The band gap, surface energy and mean nearest-neighbour distance below are computed values. We got them with LDA in VASP 6.6.1, for 12 films with (100) faces that contain antimony.

```
crystal          crystal structure    film  band gap (eV)  surface energy (J/m²)  mean nearest-neighbour distance (Å)
IrSbS(100)                  Pmn2_1   7.7 Å          0.000                  1.695                                 2.35
B3SbAs2(100)                  Imm2   6.9 Å          0.332                  1.620                                 2.05
Ga2InSb3(100)                I-4m2   6.6 Å          0.000                  0.623                                 2.67
LaPd2Sb2(100)               P4/nmm   4.6 Å          0.000                  0.874                                 2.69
TaNbSb2(100)                  Imm2   3.7 Å          0.000                  1.593                                 2.72
LaAuSb2(100)                P4/nmm   4.4 Å          0.000                  0.911                                 2.82
NaAg2SbS4(100)               I-42m  12.1 Å          0.979                  0.432                                 2.41
GaInSb2(100)                Pmn2_1   4.4 Å          1.215                  0.462                                 2.63
CdSb(100)                     Pbca  12.8 Å          0.577                  0.477                                 2.76
Al2InSb2As(100)              I-4m2   8.6 Å          0.559                  0.643                                 2.57
Ga3SbAsP(100)                 Imm2   8.1 Å          0.514                  0.748                                 2.41
In5SbAs2P2(100)              I-4m2   4.3 Å          1.044                  0.551                                 2.53
```

Put the surface energy next to the band gap. Mostly, when one goes up, the other goes down. Here's an exception. The surface energy of B3SbAs2(100), 1.620 J/m², is higher than the 0.623 J/m² of Ga2InSb3(100). Even so, the band gap of B3SbAs2(100) is larger: 0.332 eV, where Ga2InSb3(100) has 0.000 eV. Split the table. The 4 crystals that contain indium have a mean band gap of 0.705 eV. The others have 0.300 eV.